Table of distance to the site's neighbours and density of states near the Fermi level for point defects in crystals that contain carbon

For 16 point defects in crystals that contain carbon, I calculated the distance to the site's neighbours and density of states near the Fermi level with PBEsol in VASP 6.6.1. The results are in the table below.

| crystal | crystal structure | defect | mean distance to neighbours (Å) | DOS within 0.4 eV of the Fermi level (states/eV per atom) |
|---|---|---|---|---|
| Si7Ge3C4 | Imm2 | 12.5% N | 1.91 | 0.145 |
| AlW3C2 | P6_3/mmc | 16.7% Cr | 1.91 | 0.669 |
| TaSiC2 | P3m1 | 11.1% Al | 2.04 | 0.290 |
| Ti3SiC2 | P6_3/mmc | 8.33% N | 2.11 | 0.310 |
| MoCS | Cmc2_1 | Cl-doped, cell of 36 atoms | 2.17 | 0.239 |
| Ti5CN4 | R-3m | 6.67% Zr | 2.18 | 0.367 |
| NbC | rock salt | Mo-doped, cell of 32 atoms | 2.21 | 0.369 |
| TiTa2NbC4 | Cmmm | 12.5% B | 2.23 | 0.319 |
| HfC | rock salt | 6.25% W | 2.23 | 0.188 |
| Hf4Ti2C3N3 | C2/m | 16.7% B | 2.23 | 0.249 |
| HfTi3C3N | R3m | Zr-doped, cell of 32 atoms | 2.24 | 0.200 |
| Nb2PC | P6_3/mmc | B-doped, cell of 32 atoms | 2.25 | 0.327 |
| HfTiCN | P4mm | P-doped, cell of 32 atoms | 2.36 | 0.264 |
| Zr4VC5 | R-3m | 6.67% B | 2.37 | 0.325 |
| Zr3VC4 | Pm-3m | Sc-doped, cell of 32 atoms | 2.40 | 0.221 |
| Zr5Al2C3 | R-3m | 25% Sn | 3.20 | 0.325 |

Across these crystals, the distance to the site's neighbours and the density of states near the Fermi level vary without any clear relation to each other. The 3 crystals that contain zirconium have a mean distance to the site's neighbours of 2.66 Å, the others one of 2.16 Å.